Below are 13 films that contain nitrogen with their density of states near the Fermi level and work function. All values were calculated in SIESTA at the PW91 level. Geometries: taken from a prior relaxation with PBEsol.

<table>
<tr><th>crystal</th><th>crystal structure</th><th>film</th><th>DOS within 0.2 eV of the Fermi level (states/eV per atom)</th><th>work function (eV)</th></tr>
<tr><td>ScN(001)</td><td>rock salt</td><td>17.9 Å</td><td>0.018</td><td>3.295</td></tr>
<tr><td>ZrN(001)</td><td>rock salt</td><td>13.7 Å</td><td>0.290</td><td>2.016</td></tr>
<tr><td>Ta2NbN3(010)</td><td>Imm2</td><td>13.5 Å</td><td>0.370</td><td>4.298</td></tr>
<tr><td>WN(11-20)</td><td>WC type</td><td>10.0 Å</td><td>0.426</td><td>4.175</td></tr>
<tr><td>ZrHf2Ti2N5(110)</td><td>I4/mmm</td><td>8.8 Å</td><td>0.441</td><td>2.007</td></tr>
<tr><td>TiN(110)</td><td>rock salt</td><td>5.9 Å</td><td>0.490</td><td>2.972</td></tr>
<tr><td>TaN(11-20)</td><td>WC type</td><td>5.9 Å</td><td>0.559</td><td>3.981</td></tr>
<tr><td>HfMoN2(11-20)</td><td>P-6m2</td><td>3.6 Å</td><td>0.598</td><td>2.892</td></tr>
<tr><td>TiMo3N2(010)</td><td>Imm2</td><td>8.4 Å</td><td>0.602</td><td>3.510</td></tr>
<tr><td>NbN(11-20)</td><td>WC type</td><td>5.9 Å</td><td>0.604</td><td>3.633</td></tr>
<tr><td>Ta2CN(100)</td><td>Imm2</td><td>6.0 Å</td><td>0.623</td><td>3.927</td></tr>
<tr><td>NbMoN2(11-20)</td><td>P-6m2</td><td>4.4 Å</td><td>0.693</td><td>3.749</td></tr>
<tr><td>TaNbN(11-20)</td><td>P3m1</td><td>4.6 Å</td><td>0.752</td><td>3.063</td></tr>
</table>

Plotted against the density of states near the Fermi level, the work function would show no clear pattern for these entries. For the 4 entries that contain tantalum, the mean work function comes to 3.817 eV, against 3.139 eV for the others. The largest work function in the table is that of Ta2NbN3(010) (4.298 eV), the smallest that of ZrHf2Ti2N5(110) (2.007 eV).